### Data on point defects in crystals that contain aluminium: maximum gap near the Fermi level and defect formation energy

The maximum gap near the Fermi level and defect formation energy of the 7 point defects in crystals that contain aluminium in the following table are calculated values, obtained with PBEsol as implemented in VASP 6.6.1.

| crystal | crystal structure | defect | max. gap near the Fermi level (eV) | defect formation energy (eV) |
|---|---|---|---|---|
| AlF3 | ReO3 type | Li interstitial, cell of 33 atoms | 7.4 | 2.3 |
| LaYAl2O6 | Imm2 | Al-on-Y antisite, cell of 40 atoms | 4.3 | 4.0 |
| AlGaO3 | Cm | O vacancy (next to 1 Al and 3 Ga), cell of 29 atoms | 2.7 | 5.0 |
| AlGa2InP4 | I-42m | Li interstitial, cell of 33 atoms | 1.4 | 0.3 |
| AlGa3AsP3 | R3m | P-on-As antisite, cell of 32 atoms | 1.3 | -0.3 |
| Al4GaSb5 | R3m | Ga-on-Al antisite (site 2 of 4), cell of 40 atoms | 0.6 | 0.0 |
| AlIn4As4P | Cm | Al-on-In antisite (site 2 of 4), cell of 30 atoms | 0.2 | -0.5 |

There is a general tendency for the defect formation energy to be higher in crystals whose maximum gap near the Fermi level is larger. The tendency does not hold for every pair. The Li interstitial in AlF3 has the larger maximum gap near the Fermi level (7.4 eV against 2.7 eV for the O vacancy in AlGaO3), yet its defect formation energy of 2.3 eV is lower than that of the O vacancy in AlGaO3, at 5.0 eV.

Of all the crystals in the table, the Li interstitial in AlF3 shows the largest maximum gap near the Fermi level (7.4 eV) and the Al-on-In antisite in AlIn4As4P the smallest (0.2 eV). Among the 3 crystals that contain phosphorus, the maximum gap near the Fermi level averages 1.0 eV, whereas the others give a mean of 3.8 eV. The energies listed are for neutral defects, where atoms are exchanged with the pure elements.